**Computed volume per atom and density for elemental crystals**

For 12 elemental crystals, the table gives the volume per atom and density obtained from PW91 calculations in VASP 6.6.1.

| crystal | structure | volume per atom (Å³) | density (g/cm³) |
|---|---|---|---|
| C | P6_3/mmc | 5.71 | 3.49 |
| Si | P6/mmm | 15.17 | 3.07 |
| Au | fcc | 18.06 | 18.11 |
| As | Pm-3m | 20.40 | 6.10 |
| Hf | hcp | 22.38 | 13.24 |
| Zr | bcc | 22.66 | 6.68 |
| Mg | hcp | 22.94 | 1.76 |
| Cd | bcc | 23.51 | 7.94 |
| Ge | diamond | 23.84 | 5.06 |
| Ge | P6_3/mmc | 23.92 | 5.04 |
| Te | R-3m | 32.96 | 6.43 |
| Ca | bcc | 41.88 | 1.59 |

At 41.88 Å³, the volume per atom of Ca is the largest in the set. That of C, 5.71 Å³, is the smallest. Across this set, the density does not follow the volume per atom in any clear way. Density is the mean atomic mass divided by the volume per atom. With the mass in u and the volume in Å³, multiplying by 1.6605 gives g/cm³.